Calculations with LDA in CP2K were carried out for 12 crystals that contain bismuth, and the resulting density, minimum direct gap and mean nearest-neighbour distance are collected in the table. The mean atomic mass in the table is not a result of the calculations but follows directly from the formula.

| crystal | density (g/cm³) | minimum direct gap (eV) | mean nearest-neighbour distance (Å) | mean atomic mass (u) |
|---|---|---|---|---|
| BiOF (Fddd) | 8.93 | 2.804 | 2.31 | 81.33 |
| BiI3 (R-3) | 6.06 | 2.216 | 3.06 | 147.42 |
| ScBiO3 (P4mm) | 7.25 | 2.086 | 2.04 | 60.39 |
| YNiBi (half-Heusler) | 9.40 | 1.214 | 2.74 | 118.86 |
| NaBiO3 (C2/m) | 6.34 | 1.175 | 2.16 | 55.99 |
| CuBiO2 (Pma2) | 7.89 | 0.886 | 1.97 | 76.13 |
| CuBiF4 (R-3m) | 7.19 | 0.728 | 2.20 | 58.09 |
| VBiC2 (P6_3mc) | 7.10 | 0.634 | 2.00 | 70.99 |
| BiSb3Te3S3 (Cm) | 6.43 | 0.295 | 2.85 | 105.32 |
| GeSnBi4Te8 (C2/m) | 7.66 | 0.289 | 3.03 | 146.29 |
| InBi3Se3S3 (R3m) | 7.14 | 0.271 | 2.77 | 107.49 |
| GeBi3SbTe7 (P3m1) | 7.56 | 0.232 | 3.03 | 142.88 |

The highest density in the table is found for YNiBi (9.40 g/cm³), and the lowest density for BiI3 (6.06 g/cm³). When mean nearest-neighbour distance is compared with density, no clear pattern is found for these crystals.

The densities should be read as slightly high, since LDA usually gives volumes a little smaller than measured.